### Computed band gap, ionisation energy and surface energy for a set of films that contain strontium

The table lists the band gap, ionisation energy and surface energy of 7 films that contain strontium, calculated with PBEsol in Quantum ESPRESSO 7.5.

| crystal | crystal structure | film | band gap (eV) | ionisation energy (eV) | surface energy (J/m²) |
|---|---|---|---|---|---|
| BaSrCuO3(010) | Imm2 | 8.1 Å | 0.72 | 3.405 | 0.781 |
| Sr3As4(010) | Fdd2 | 13.3 Å | 0.63 | 3.410 | 0.555 |
| SrCd2Sb2(11-20) | P-3m1 | 9.4 Å | 0.66 | 3.972 | 0.526 |
| SrAl2Si2(11-20) | P-3m1 | 4.2 Å | 0.67 | 4.096 | 0.890 |
| Sr2ZrHfO6(100) | I4/m | 11.5 Å | 3.94 | 6.034 | 1.240 |
| Sr2ScVO6(100) | I4/m | 8.3 Å | 1.65 | 6.091 | 0.975 |
| SrBi2O6(11-20) | P-31m | 8.4 Å | 0.73 | 6.946 | 1.021 |

The tendency is clear but not strict: a larger band gap usually means a higher surface energy. BaSrCuO3(010) goes against this: its band gap is larger than that of SrAl2Si2(11-20) (0.72 eV against 0.67 eV), yet its surface energy is lower (0.781 J/m² against 0.890 J/m²).

The 4 crystals that contain oxygen have a mean surface energy of 1.004 J/m², the others one of 0.657 J/m². SrCd2Sb2(11-20) (band gap 0.66 eV) and SrAl2Si2(11-20) (band gap 0.67 eV) are close in band gap but differ clearly in surface energy, 0.526 J/m² against 0.890 J/m².